Calculated values of formation energy and lattice parameter a for crystals of space group R3m that contain arsenic

The table lists the formation energy and lattice parameter a of 13 crystals of space group R3m that contain arsenic, which we calculate with PBE+D3(BJ) in CP2K. The formula alone gives the mean atomic mass, so this column is not a calculated result.

| crystal | mean atomic mass (u) | formation energy (eV/atom) | a (Å) |
|---|---|---|---|
| InBSbAs | 80.58 | 0.2512 | 3.995 |
| AlBSbAs | 58.62 | 0.0668 | 3.834 |
| Ga6BSb4As3 | 81.50 | -0.0528 | 4.119 |
| GaInSbAs | 95.31 | -0.0558 | 4.329 |
| ZnSnAs2 | 83.48 | -0.0949 | 4.170 |
| Ga5Sb4As | 91.06 | -0.1403 | 4.290 |
| Al5Sb4As | 69.69 | -0.1472 | 4.290 |
| AlGa6Sb4As3 | 82.65 | -0.1665 | 4.218 |
| Ga2In5As6P | 85.29 | -0.2021 | 4.228 |
| GaAlAs2 | 61.64 | -0.3619 | 4.016 |
| Zn2AsBr | 71.40 | -0.3936 | 4.147 |
| Al3Ga2As4P | 55.11 | -0.4069 | 3.989 |
| Al4AsP3 | 34.47 | -0.5586 | 3.895 |

- The lattice parameter a ranges from 3.834 Å for AlBSbAs to 4.329 Å for GaInSbAs.
- We see lattice parameter a and mean atomic mass move together in most rows: a crystal with a larger lattice parameter a usually has a higher mean atomic mass.
- The tendency does not hold for Al5Sb4As and ZnSnAs2. Although Al5Sb4As has the larger lattice parameter a of the two, 4.290 Å against 4.170 Å, its mean atomic mass of 69.69 u is lower than the 83.48 u of ZnSnAs2.
- For the remaining crystals the mean lattice parameter a is 4.157 Å, while for the 3 that contain boron it is 3.983 Å.